### Electron affinity and ionisation energy of films that contain aluminium

We ran PBE calculations in GPAW 26.7.0 for 10 films that contain aluminium. The table gives the resulting electron affinity and ionisation energy for each of them. The structures used here come from an earlier relaxation with r2SCAN.

| crystal | crystal structure | film | electron affinity (eV) | ionisation energy (eV) |
|---|---|---|---|---|
| AlSb(110) | zinc blende | 6.6 Å | 4.7 | 4.79 |
| Al2SbP(110) | – | 9 Å, P at the surface | 4.3 | 5.07 |
| AlInP2(100) | Pmn2_1 | 6.0 Å | 4.2 | 5.44 |
| AlGaIn2P4(010) | Cm | 10.1 Å | 4.1 | 5.29 |
| AlGaBAs3(11-20) | P3m1 | 5.8 Å | 4.1 | 4.43 |
| Al2SbAs(110) | – | 9 Å, As at the surface | 4.1 | 5.00 |
| Al2GaAs3(010) | Imm2 | 12.2 Å | 3.9 | 5.04 |
| GaAlSb2(010) | Pmc2_1 | 22.5 Å | 3.8 | 4.42 |
| AlGa2N3(100) | Imm2 | 7.9 Å | 3.7 | 5.56 |
| AlN(110) | zinc blende | 7.8 Å | 3.0 | 5.40 |

The highest ionisation energy in the table belongs to AlGa2N3(100), with 5.56 eV, and the lowest to GaAlSb2(010), with 4.42 eV. In this table, the ionisation energy and the electron affinity show no clear relation.